# Crystals of space group I4/mmm: calculated basal-plane product of resistivity and mean free path, electron mean free path at 300 K and density of states near the Fermi level

For 11 crystals of space group I4/mmm, basal-plane product of resistivity and mean free path, electron mean free path at 300 K and density of states near the Fermi level were computed using PBEsol in the unnamed plane-wave code, and the results are collected below.

| crystal | basal-plane product of resistivity and mean free path (×10⁻¹⁶ Ω m²) | electron mean free path at 300 K (nm) | DOS within 0.2 eV of the Fermi level (states/eV per atom) |
|---|---|---|---|
| VW2 | 8.5 | 23.6 | 0.4 |
| CaCo2Ge2 | 19.3 | 12.6 | 0.4 |
| SrGa4 | 17.8 | 12.4 | 0.2 |
| LaRu2Si2 | 23.5 | 10.5 | 0.4 |
| CuPd3 | 6.7 | 9.9 | 1.3 |
| HfAl2 | 11.4 | 7.9 | 0.4 |
| V2In | 8.8 | 7.6 | 0.7 |
| YOs2Si2 | 13.0 | 7.5 | 0.6 |
| Pd3Pt | 4.2 | 5.6 | 2.0 |
| BaNi2P2 | 7.9 | 3.7 | 0.7 |
| Nb2CuRu | 7.6 | 3.2 | 0.8 |

The electron mean free path at 300 K ranges from 3.2 nm for Nb2CuRu to 23.6 nm for VW2. Broadly, where the electron mean free path at 300 K is longer, the density of states near the Fermi level is lower. Compare CuPd3 with YOs2Si2. The electron mean free path at 300 K of CuPd3 is 9.9 nm, that of YOs2Si2 7.5 nm, and yet the density of states near the Fermi level of CuPd3 (1.3 states/eV per atom) is higher than that of YOs2Si2 (0.6 states/eV per atom).